Table: energy above the bulk, density of states near the Fermi level and mean nearest-neighbour distance of sheets that contain tellurium

The table below lists the energy above the bulk, density of states near the Fermi level and mean nearest-neighbour distance of 14 sheets that contain tellurium, all calculated with LDA in SIESTA.

| crystal | form | energy above the bulk (J/m²) | DOS within 0.2 eV of the Fermi level (states/eV per atom) | mean nearest-neighbour distance (Å) |
|---|---|---|---|---|
| GaIn2Te4 | 2 layers | 0.284 | 0.47 | 2.768 |
| ZrTeSe | 4 layers | 0.299 | 0.24 | 2.735 |
| Sn2TeSeS2 | single layer | 0.310 | 0.20 | 2.658 |
| HfTeSe | single layer | 0.318 | 0.23 | 2.706 |
| MoTe2 | single layer | 0.329 | 0.23 | 2.716 |
| TiPtTe2Se2 | single layer | 0.354 | 0.21 | 2.544 |
| HfTe2 | single layer | 0.358 | 0.29 | 2.847 |
| HfPtTe2Se2 | 2 layers | 0.383 | 0.28 | 2.608 |
| GeTeSe | 3 layers | 0.388 | 0.62 | 2.686 |
| TiGePTe2 | 3 layers | 0.393 | 0.44 | 2.647 |
| NiTe | 2 layers | 0.647 | 0.71 | 2.474 |
| Cu2TeS | 2 layers | 0.732 | 0.60 | 2.360 |
| Ni2TeSe | 2 layers | 0.747 | 1.03 | 2.386 |
| PtTe | single layer | 0.750 | 0.60 | 2.614 |

The highest density of states near the Fermi level in the table was found for Ni2TeSe, at 1.03 states/eV per atom. The lowest density of states near the Fermi level was that of Sn2TeSeS2, at 0.20 states/eV per atom. The table showed a tendency for the energy above the bulk to be higher in crystals whose density of states near the Fermi level was higher. Against this tendency, the energy above the bulk of GaIn2Te4 (0.284 J/m²) was lower than that of TiPtTe2Se2 (0.354 J/m²), even though GaIn2Te4 had the higher density of states near the Fermi level (0.47 states/eV per atom against 0.21 states/eV per atom). Averaged over the 3 crystals that contain hafnium, the density of states near the Fermi level was 0.27 states/eV per atom, against 0.49 states/eV per atom for the rest.